Computed band gaps of crystals of space group C2/m that contain oxygen

Below are the band gaps of 11 crystals of space group C2/m that contain oxygen. These were computed, not measured. We used AM05 as run in Quantum ESPRESSO. Before these calculations, the structures were relaxed with PBEsol. The mean atomic mass in the table followed directly from each formula. Band gaps from AM05 are usually smaller than measured ones. The results did not tell us which crystals can be made. Some of them exist only on paper.

| crystal | mean atomic mass (u) | band gap (eV) |
|---|---|---|
| Ba2TaBiO6 | 76.1 | 2.381 |
| ZrO2 | 41.1 | 4.431 |
| AlCo2CuO4 | 34.0 | 0.000 |
| Al2Ga2GeO8 | 30.3 | 2.990 |
| NbO2 | 41.6 | 0.000 |
| ScInO3 | 41.6 | 2.904 |
| MgGeO3 | 29.0 | 2.885 |
| HfO2 | 70.2 | 5.026 |
| VO2 | 27.6 | 0.000 |
| Bi4PClO4 | 96.6 | 0.296 |
| Bi4PIO4 | 105.8 | 0.274 |

Knowing the mean atomic mass did not help to predict the band gap here. The two were not clearly related. By mean atomic mass, ZrO2 and NbO2 were almost twins, with 41.1 u and 41.6 u. By band gap they were not, with 4.431 eV and 0.000 eV.